Table of band gap and effective electron mass for crystals of space group P-4m2

I used VASP with r2SCAN to calculate the band gap and effective electron mass for 17 crystals of space group P-4m2. The table gives the values I obtained. All structures were taken from an earlier relaxation with PBEsol. Unlike the other columns, the mean atomic mass comes from the formula and not from the calculations.

```
crystal	mean atomic mass (u)	band gap (eV)	electron mass (mₑ)
Li4Ti2SiGeO10	21.34	4.01	2.46
LaTaO4	63.98	2.38	0.84
YScN2	40.47	2.17	0.77
NbInO4	45.29	2.36	0.73
Hf4Si2GeSnO16	50.73	4.36	0.72
ZrHf2Si4SnO16	38.97	4.05	0.63
TiSiC2	24.99	0.83	0.51
AlBN2	16.45	3.61	0.42
CaCdO2	46.12	1.77	0.33
YAlN2	35.98	1.30	0.32
ZrGeO4	37.98	1.56	0.29
GaBP2	35.62	0.58	0.25
YGaN2	46.66	0.83	0.24
YInN2	57.94	0.93	0.23
Al2SbAs	62.66	1.07	0.19
MgCdTe2	97.98	2.10	0.16
AlInSbP	73.63	0.55	0.11
```

As far as I can see, the effective electron mass tends to be larger where the band gap is larger, with some exceptions. For MgCdTe2 and TiSiC2, the relation is reversed. The band gap of MgCdTe2 is larger (2.10 eV against 0.83 eV), but its effective electron mass is smaller (0.16 mₑ against 0.51 mₑ).